The table below lists the Debye temperature and elastic constant C13 of 13 crystals that contain gallium, calculated at the PET-OMAD-S level with UPET. Unlike the other columns, the mean atomic mass was obtained from the formula rather than from the calculations.

```
crystal     structure  mean atomic mass (u)  elastic Debye temperature (K)  C13 (GPa)
YSc2GaN4       I4/mmm                    38                            682      123.9
Al2GaIn2N5      I-4m2                    42                            528      134.9
AlGaIn2N4       P-42m                    48                            498      126.0
GaInN2         P4/nmm                    53                            492      125.8
AlGaRu2        P4/mmm                    75                            448      161.4
Sc2AlGa        P4/mmm                    47                            388       69.0
GaIn5P6          P31m                    69                            297       37.2
GaAg2BS4          I-4                    53                            273       69.8
Ga3InB2Sb6       P3m1                    90                            247       33.0
LiGaSe2         I-42d                    59                            231       33.1
GaIr2Bi         P-6m2                   166                            215      117.2
GaAuTe2          R-3m                   130                            205       63.4
GaIn3Sb4          R3m                   113                            199       24.5
```

In general, a higher Debye temperature goes along with a lower mean atomic mass in this set. Not all pairs follow the trend. For AlGaRu2, the Debye temperature is higher than for GaAg2BS4 (448 K against 273 K), while the mean atomic mass of AlGaRu2 (75 u) is higher than that of GaAg2BS4 (53 u).

A mean Debye temperature of 550 K is found for the 4 crystals that contain nitrogen, against 278 K for the remaining crystals. The highest Debye temperature in the table is found for YSc2GaN4, at 682 K, and the lowest for GaIn3Sb4, at 199 K.